# Results for crystals that contain lanthanum: net spin moment per atom and band gap

For 6 crystals that contain lanthanum, the net spin moment per atom and band gap were calculated with rSCAN using VASP 6.6.1, and the table gives the results. Structures come from a prior relaxation with PBE.

```
crystal,structure,net moment per atom (μB),band gap (eV)
LaMnSbO,P4/nmm,1.079,0.000
LaFeO3,P3m1,1.000,1.129
La2ScFeO6,R-3,0.500,1.164
La2AlFeO6,R-3,0.500,1.504
Ba2LaIrO6,R-3,0.200,0.000
La2AlRuO6,R-3,0.100,0.000
```

The 3 crystals that contain iron have a mean band gap of 1.266 eV, the others one of 0.000 eV. Across the table, the net spin moment per atom says little about the band gap.